**Results for crystals of space group Imm2 that contain oxygen: shear modulus, density, minimum optical phonon frequency and volume per atom**

This table lists the shear modulus, density, minimum optical phonon frequency and volume per atom of 14 crystals of space group Imm2 that contain oxygen, as calculated with MACE-MPA-0 in MACE.

```
crystal,shear modulus (GPa),density (g/cm³),min. optical phonon at Γ (cm⁻¹),volume per atom (Å³)
NbRhIr2O8,60.9,8.58,34.5,11.4
HfTa2NbO8,74.1,8.58,60.8,12.3
In4AgAu3O8,35.7,8.57,41.3,15.6
NbIrRu2O8,61.8,7.50,83.2,11.3
HfTi2WO8,78.2,6.94,50.9,11.7
CdCu3Sn2O8,32.6,6.23,40.0,12.7
Zn3TeO2,24.3,6.01,74.5,16.4
Zn3SeO2,31.1,5.56,83.2,15.3
Mg2Cd2SiGeO8,67.4,5.22,80.8,11.4
Mg2Zn2CdO5,36.3,4.70,62.4,13.1
BeCo2O3,38.8,4.68,101.9,10.3
TiSi2GeO8,152.5,4.64,170.7,9.1
Mg2GeH2O5,21.5,2.64,74.3,12.8
Mg2SiH2O5,26.7,2.19,84.3,12.0
```

The table shows a tendency for a higher minimum optical phonon frequency to go along with a lower density. Not every pair follows this. For NbIrRu2O8, the minimum optical phonon frequency is higher than for Mg2Zn2CdO5 (83.2 cm⁻¹ against 62.4 cm⁻¹), but the density is higher (7.50 g/cm³ against 4.70 g/cm³). For Zn3SeO2, minimum optical phonon frequency is 83.2 cm⁻¹ and density is 5.56 g/cm³. For Mg2SiH2O5, minimum optical phonon frequency is nearly the same at 84.3 cm⁻¹, while density is clearly different at 2.19 g/cm³. Minimum optical phonon frequency ranges from 34.5 cm⁻¹ for NbRhIr2O8 to 170.7 cm⁻¹ for TiSi2GeO8.